Comparing maximum atomic spin moment and formation energy in crystals of space group P6_3/mmc

The table below lists the maximum atomic spin moment and formation energy of 7 crystals of space group P6_3/mmc. All values were calculated with LDA in CP2K 2026.2.

| crystal | max. spin moment of an atom (μB) | formation energy (eV/atom) |
|---|---|---|
| MnAs | 3.6 | 0.10 |
| FeTe2 | 2.1 | 0.02 |
| MnCoGe | 2.7 | -0.18 |
| MnCoSi | 2.4 | -0.42 |
| FeSe2 | 2.0 | -0.24 |
| MnCoSn | 3.3 | 0.12 |
| YMnO3 | 3.9 | -2.98 |

- In this table, the formation energy and the maximum atomic spin moment do not seem to be related in any clear way.
- Among these crystals, the maximum atomic spin moment is largest for YMnO3, where it reaches 3.9 μB. It is smallest for FeSe2, at 2.0 μB.
- Consider the series MnCoSi 2.4 μB, MnCoGe 2.7 μB, MnCoSn 3.3 μB. Only one element changes here, each time to the next one down the same group, and the maximum atomic spin moment goes up at each step.